Computed maximum atomic spin moment and gap between filled and empty levels of point defects in crystals that contain oxygen

The table lists 8 point defects in crystals that contain oxygen with their maximum atomic spin moment and gap between filled and empty levels. We calculated these values with WC, using SIESTA. Structural relaxation preceded these calculations and used r2SCAN.

```
crystal      crystal structure                        defect  max. spin moment of an atom (μB)  gap between filled and empty levels (eV)
CaFe2Si4O12                 C2     F-doped, cell of 38 atoms                               4.0                                      0.00
KNbO3                     Amm2    Ru-doped, cell of 40 atoms                               1.6                                      0.61
WO3                     P4/ncc    Lu-doped, cell of 32 atoms                               1.1                                      0.00
SnSiO4                  C222_1  Sn vacancy, cell of 23 atoms                               0.9                                      0.24
PbTiO3                    P4mm    Rh-doped, cell of 40 atoms                               0.7                                      0.00
Cs3TaO8                  I-42m     N-doped, cell of 24 atoms                               0.6                                      1.37
SrBi2O6                  P-31m  Bi vacancy, cell of 26 atoms                               0.5                                      0.40
ZnO                  rock salt  Zn vacancy, cell of 31 atoms                               0.1                                      0.00
```

In this set, the maximum atomic spin moment does not follow the gap between filled and empty levels in any clear way.